This table covers 7 crystals of three elements. For each crystal it gives density, mean nearest-neighbour distance and maximum atomic spin moment. The values come from LDA calculations run in Quantum ESPRESSO 7.5.

```
crystal,density (g/cm³),mean nearest-neighbour distance (Å),max. spin moment of an atom (μB)
Fe3RhN (Pm-3m),9.23,2.0103,1.841
Na3FeO4 (Pmn2_1),3.30,1.9169,1.920
SrFeO2 (P4/mmm),5.97,2.0472,2.150
CaFeO3 (cubic perovskite),4.83,1.9871,2.306
CdCuF4 (P4/mmm),6.29,2.1761,0.629
AlCo2Ru (Heusler),8.77,2.4733,1.391
Ir2SiGe (Heusler),14.87,2.6008,0.001
```

For Ir2SiGe, the mean nearest-neighbour distance is 2.6008 Å. No other crystal in the table reaches this value. At the other end, Na3FeO4 has the smallest mean nearest-neighbour distance, 1.9169 Å. Crystals with a larger maximum atomic spin moment mostly have a smaller mean nearest-neighbour distance. The tendency does not hold for every pair. For SrFeO2, the maximum atomic spin moment is larger than for Fe3RhN (2.150 μB and 1.841 μB), but the mean nearest-neighbour distance is larger (2.0472 Å and 2.0103 Å).

Volumes from LDA are usually slightly smaller than measured. As a result, the densities are slightly too high.